### Computed volume per atom, degree of spin polarisation near the Fermi level, Fermi velocity and maximum atomic spin moment for crystals with the Heusler structure

We calculated the volume per atom, degree of spin polarisation near the Fermi level, Fermi velocity and maximum atomic spin moment of 6 crystals with the Heusler structure with LDA in Quantum ESPRESSO and list the results below.

```
crystal,volume per atom (Å³),degree of spin polarisation (%),mean Fermi velocity (×10⁵ m/s),max. spin moment of an atom (μB)
AlCo2Ru,11.65,36,2.23,1.4
VMn2Al,11.43,58,2.30,1.1
VAlCo2,11.10,29,1.93,0.7
MnFe2Ge,10.74,95,1.37,2.4
MnCo2Si,10.43,64,4.60,2.8
MnFe2Si,10.22,95,1.35,2.3
```

The volume per atom ranges from 10.22 Å³ for MnFe2Si to 11.65 Å³ for AlCo2Ru. Ordered by degree of spin polarisation near the Fermi level, the crystals fall roughly into the reverse order of volume per atom. The trend does not hold for AlCo2Ru relative to VAlCo2. The degree of spin polarisation near the Fermi level is higher for AlCo2Ru (36 %) than for VAlCo2 (29 %), while the volume per atom is larger for AlCo2Ru (11.65 Å³) than for VAlCo2 (11.10 Å³). Splitting the table into the 3 crystals that contain aluminium and the rest gives a mean volume per atom of 11.39 Å³ for the first group and 10.46 Å³ for the second.